# Calculated values of defect formation energy, outward shift of the neighbours, gap between filled and empty levels and maximum shift of a host atom for point defects in crystals that contain nitrogen

This table collects our r2SCAN results for the defect formation energy, outward shift of the neighbours, gap between filled and empty levels and maximum shift of a host atom of 16 point defects in crystals that contain nitrogen. We run all calculations in the unnamed plane-wave code.

| crystal | crystal structure | defect | defect formation energy (eV) | mean outward shift of neighbours (Å) | gap between filled and empty levels (eV) | max. shift of a host atom (Å) |
|---|---|---|---|---|---|---|
| Zr3N4 | Fd-3m | N vacancy, cell of 27 atoms | 3.7 | 0.1 | 0.00 | 0.110 |
| ScGaN2 | R-3m | N vacancy, cell of 27 atoms | 3.8 | 0.0 | 0.00 | 0.053 |
| Ta3NbN4O4 | Cm | O vacancy (site 4 of 4), cell of 35 atoms | 6.1 | 0.0 | 0.40 | 0.171 |
| GaAlN2 | P3m1 | N vacancy (site 6 of 6), cell of 47 atoms | 4.4 | -0.1 | 0.00 | 0.081 |
| NaScNCl | R3m | Sc-on-Na antisite, cell of 52 atoms | 0.6 | -0.1 | 0.47 | 0.155 |
| Sc4Al3InN8 | C2/m | N vacancy (next to 4 Al and 2 Sc), cell of 47 atoms | 4.1 | 0.1 | 0.00 | 0.106 |
| Al2GaInN4 | I-4 | In-on-Ga antisite, cell of 40 atoms | 1.2 | 0.2 | 2.48 | 0.160 |
| Sc2InN3 | P-3m1 | In-on-Sc antisite (site 3 of 3), cell of 48 atoms | 4.6 | 0.0 | 1.16 | 0.049 |
| In4As2PN | Cm | N vacancy, cell of 31 atoms | 0.6 | 0.1 | 0.00 | 0.610 |
| Sc3Al2GaN6 | R3 | Ga-on-Sc antisite, cell of 24 atoms | 2.4 | -0.1 | 3.20 | 0.128 |
| AlGa3In2N6 | P3m1 | In vacancy (site 1 of 2), cell of 35 atoms | 5.8 | 0.0 | 0.20 | 0.178 |
| Sc2GaIn2N5 | Cm | In-on-Sc antisite (site 1 of 2), cell of 30 atoms | 4.5 | 0.0 | 1.93 | 0.058 |
| ZnN6 | C2 | N vacancy (site 6 of 8), cell of 41 atoms | 0.6 | -0.3 | 1.28 | 1.109 |
| AlGa2In3N6 | Cm | Ga-on-In antisite (site 1 of 3), cell of 36 atoms | -1.3 | -0.2 | 1.14 | 0.165 |
| Si3Ge3N8 | Imm2 | N vacancy (site 2 of 4), cell of 27 atoms | 3.5 | 0.0 | 0.00 | 0.127 |
| ScAlN2 | C2/m | Al vacancy (site 2 of 2), cell of 23 atoms | 8.2 | 0.2 | 0.00 | 0.182 |

For these crystals, the defect formation energy tells us little about the maximum shift of a host atom: the two show no clear relation.

The defects are neutral, and their energies refer to atoms exchanged with the pure elements.